**Effective hole mass and effective electron mass across crystals that contain zirconium**

Below are effective hole mass and effective electron mass of 8 crystals that contain zirconium. None of the values is measured. They were computed in VASP with optB88-vdW. All crystal structures come from an earlier relaxation with PBEsol. The mean atomic mass column needs no calculation. The formula alone fixes it.

| crystal | hole mass (mₑ) | electron mass (mₑ) | mean atomic mass (u) |
|---|---|---|---|
| BaZrB2O6 (R-3) | 3.0 | 1.4 | 34.6 |
| Sr3ZrTi2O9 (P-3m1) | 1.2 | 0.6 | 39.6 |
| ZrHfTiGeO8 (Pm) | 1.9 | 0.9 | 43.2 |
| Zr2HfSnO8 (P-1) | 1.9 | 0.6 | 50.6 |
| ZrHfSn2O8 (P-1) | 1.8 | 0.4 | 52.9 |
| ZrHf2O6 (P-3m1) | 0.7 | 1.0 | 60.5 |
| ZrSnPb2O6 (I4/m) | 0.9 | 0.3 | 72.0 |
| ZrHfPb2O6 (I4/m) | 0.8 | 0.3 | 78.0 |

Mean effective electron mass: 0.4 mₑ for the 3 crystals that contain tin, 0.8 mₑ for all others. Sorting by effective electron mass roughly reverses the order by mean atomic mass. The crystals with a larger effective electron mass mostly show a lower mean atomic mass. ZrHf2O6 goes against this trend. Its effective electron mass is larger than that of Sr3ZrTi2O9, 1.0 mₑ against 0.6 mₑ. Yet its mean atomic mass is higher, 60.5 u against 39.6 u.

These calculations do not show whether all of these crystals can be made. Some exist only on paper.